**Crystals of space group P4_12_12: lattice parameter c and mean nearest-neighbour distance**

Using UPET 0.3.1 with PET-MAD-S 1.6, lattice parameter c and mean nearest-neighbour distance were computed for 11 crystals of space group P4_12_12, and these values make up the table below. Unlike the other columns, the mean atomic mass comes from the chemical formula, not from the calculations.

| crystal | c (Å) | mean atomic mass (u) | mean nearest-neighbour distance (Å) |
|---|---|---|---|
| PbF2 | 8.103 | 81.7 | 2.32 |
| SnF2 | 8.419 | 52.2 | 2.09 |
| KAlO2 | 7.712 | 24.5 | 1.99 |
| PbH2 | 8.455 | 69.7 | 1.95 |
| NaAlO2 | 7.052 | 20.5 | 1.89 |
| GeF2 | 8.230 | 36.9 | 1.85 |
| TiO2 | 8.342 | 26.6 | 1.81 |
| LiAlO2 | 6.245 | 16.5 | 1.80 |
| GeO2 | 7.115 | 34.9 | 1.75 |
| SiO2 | 6.932 | 20.0 | 1.61 |
| CO2 | 5.552 | 14.7 | 1.37 |

If the rows are compared pairwise, the one with the larger lattice parameter c usually also has the higher mean atomic mass. Compare SnF2 with PbF2. With 8.419 Å against 8.103 Å, SnF2 has the larger lattice parameter c, and still its mean atomic mass is lower: 52.2 u against 81.7 u. Both PbH2 and TiO2 have close values of lattice parameter c (8.455 Å and 8.342 Å), yet PbH2 has a mean atomic mass of 69.7 u and TiO2 one of 26.6 u. Consider the series LiAlO2 6.245 Å, NaAlO2 7.052 Å, KAlO2 7.712 Å. One element is replaced by the next heavier member of its group each time, and each step raises the lattice parameter c.